For 7 crystals of space group I-4m2 that contain arsenic, we calculated lattice parameters a with rev-vdW-DF2, using CP2K 2026.2. The results are given in the following table. Unlike the other columns, the mean atomic mass is taken from the formula and not from the calculations.

| crystal | mean atomic mass (u) | a (Å) |
|---|---|---|
| AlGa2As2N | 55.0 | 3.7936 |
| In3AsP2 | 80.2 | 4.2669 |
| Al2InAsN2 | 45.3 | 3.5332 |
| Al2GaAsN2 | 37.8 | 3.4350 |
| Al3AsP2 | 36.3 | 3.9376 |
| AlIn2As3 | 80.2 | 4.2605 |
| Al2BAsN2 | 28.0 | 2.8104 |

The lattice parameter a ranges from 2.8104 Å for Al2BAsN2 to 4.2669 Å for In3AsP2. The lattice parameter a and the mean atomic mass tend to rise together: a larger lattice parameter a usually comes with a higher mean atomic mass. Against this trend, Al3AsP2 has a larger lattice parameter a than Al2InAsN2 (3.9376 Å versus 3.5332 Å), and still the mean atomic mass of Al3AsP2 is lower: 36.3 u against 45.3 u. Among the entries, 4 contain nitrogen. Their mean lattice parameter a is 3.3931 Å, compared with 4.1550 Å for the rest.